### Table of estimated Vickers hardness, elastic constant C12 and elastic constant C33 for crystals that contain indium

Listed below are 11 crystals that contain indium with their estimated Vickers hardness, elastic constant C12 and elastic constant C33. All values were calculated with PET-OMat-S in UPET 0.3.1.

```
crystal             estimated Vickers hardness (GPa)  C12 (GPa)  C33 (GPa)
Al2InB5N8 (I-4m2)                               19.7     134.07     471.27
Al2InAs2N (I-4m2)                                5.4      51.79      93.64
InAlN2 (P-4m2)                                  12.1      50.00     212.36
Al2Ga2InP5 (R3m)                                 6.6      45.04     154.57
Al4In2As3P3 (P3m1)                               5.2      44.35     133.26
In3AsPN (P3m1)                                   4.1      42.51     126.03
AlInSbAs (P3m1)                                  3.9      34.60     103.71
In2AsP (R3m)                                     4.3      34.16     103.36
In7As6P (R3)                                     4.0      31.39      96.22
InSb (wurtzite)                                  2.9      30.55      81.01
In6Sb5P (P-4m2)                                  2.9      20.09      59.39
```

A tendency can be seen for the elastic constant C12 to be higher where the estimated Vickers hardness is higher. An exception is seen with InAlN2 and Al2InAs2N: InAlN2 has the higher estimated Vickers hardness (12.1 GPa against 5.4 GPa), yet its elastic constant C12 (50.00 GPa) is lower than that of Al2InAs2N (51.79 GPa). The highest elastic constant C12 in the table is found for Al2InB5N8 (134.07 GPa), and the lowest for In6Sb5P (20.09 GPa).